## Crystals of space group R-3m: volume per atom, formation energy and minimum direct gap

We ran revTPSS in VASP on 13 crystals of space group R-3m. What came out is the volume per atom, formation energy and minimum direct gap you see in the table.

```
crystal     volume per atom (Å³)  formation energy (eV/atom)  minimum direct gap (eV)
CdCN2                      13.46                      0.1122                      2.4
K4CdP2                     36.74                     −0.3452                      1.1
MgCN2                      10.98                     −0.6665                      4.7
Si5SnN8                     9.15                     −0.7317                      2.5
Tl2CdSe2O6                 17.11                     −0.8774                      3.1
HfSi5N8                     9.21                     −0.9626                      1.9
Na2HCl                     18.59                     −1.0344                      4.6
AgHF2                      14.17                     −1.1058                      1.7
Na2CdSe2O6                 14.90                     −1.1733                      4.1
Cs2CdSe2O6                 19.02                     −1.2601                      4.1
K2CdSe2O6                  16.56                     −1.2628                      4.2
Rb2CdSe2O6                 17.54                     −1.2630                      4.1
NaHF2                      12.10                     −2.1486                      7.5
```

The volume per atom doesn't tell you much about the formation energy here. They aren't related in any clear way. Here's a series where just one element moves down its group: Na2CdSe2O6 14.90 Å³, K2CdSe2O6 16.56 Å³, Rb2CdSe2O6 17.54 Å³, Cs2CdSe2O6 19.02 Å³. Each step raises the volume per atom. Split the table. The 4 crystals that contain nitrogen have a mean volume per atom of 10.70 Å³. The others have 18.53 Å³.